8 hafnium-doped crystals that contain cobalt listed. Their substitution energy, change in volume per atom and distance to the site's neighbours were calculated with PET-OMat-S, run in UPET.

| crystal | crystal structure | defect | substitution energy (eV) | change in volume (%) | mean distance to neighbours (Å) |
|---|---|---|---|---|---|
| YCo4B | P6/mmm | Hf-doped, cell of 36 atoms | -0.16 | -1.19 | 3.043 |
| TiAlCoAg | P4mm | Hf-doped, −3.6% biaxial strain in the (001) plane, cell of 32 atoms | 0.25 | 0.65 | 2.839 |
| Co | fcc | Hf-doped, cell of 27 atoms | -0.06 | 3.08 | 2.595 |
| CoWP | Pnma | Hf-doped, cell of 24 atoms | -1.90 | 1.12 | 2.804 |
| ZrCoNiSi2 | I-4m2 | Hf-doped, cell of 25 atoms | 0.28 | -0.31 | 2.977 |
| Zr4Co7Ge6 | Im-3m | Hf-doped, cell of 34 atoms | 0.11 | -0.22 | 2.801 |
| ZrCo2Si2 | I4/mmm | Hf-doped, cell of 25 atoms | 0.24 | -0.32 | 2.972 |
| Ti3Al5Co4 | Pm | Hf-doped, cell of 24 atoms | 0.14 | 1.73 | 2.762 |

Change in volume per atom and distance to the site's neighbours tend to move in opposite directions here. There are exceptions. One case that does not fit: Hf-doped TiAlCoAg against Hf-doped Zr4Co7Ge6. The change in volume per atom of Hf-doped TiAlCoAg is larger (0.65 % against -0.22 %). Its distance to the site's neighbours is larger (2.839 Å against 2.801 Å). Defects: neutral. Energies: atoms exchanged with the pure elements.